**The minimum direct gap, energy above the bulk and mean nearest-neighbour distance of single layers that contain tellurium**

Calculations with LDA in CP2K 2026.2 have given us the minimum direct gap, energy above the bulk and mean nearest-neighbour distance of 10 single layers that contain tellurium, which are set out in the table below.

| crystal | minimum direct gap (eV) | energy above the bulk (J/m²) | mean nearest-neighbour distance (Å) |
|---|---|---|---|
| Sb2As2Te3Se3 | 0.46 | 0.5 | 2.61 |
| BiSb3Te3S3 | 1.02 | 0.4 | 2.83 |
| Ge2Sb4Te7Se | 0.62 | 0.3 | 2.90 |
| ScGeBiTe4 | 0.86 | 0.3 | 2.92 |
| Bi2Sb4Te3Se6 | 0.97 | 0.3 | 2.85 |
| Mo4Te2SeS5 | 1.49 | 0.3 | 2.44 |
| ScGeSbTe4 | 0.35 | 0.2 | 2.89 |
| ZnPbTe2 | 1.48 | 0.2 | 2.70 |
| GaGeTe | 1.14 | 0.2 | 2.48 |
| Ga5InTe6 | 1.72 | 0.2 | 2.55 |

The largest mean nearest-neighbour distance in the table belongs to ScGeBiTe4 (2.92 Å), and the smallest to Mo4Te2SeS5 (2.44 Å). There is a general tendency for the mean nearest-neighbour distance to be smaller where the minimum direct gap is larger, even if not every crystal follows it. This tendency does not hold everywhere. Bi2Sb4Te3Se6 has a larger minimum direct gap than Sb2As2Te3Se3 (0.97 eV against 0.46 eV), yet its mean nearest-neighbour distance of 2.85 Å is larger than the 2.61 Å of Sb2As2Te3Se3.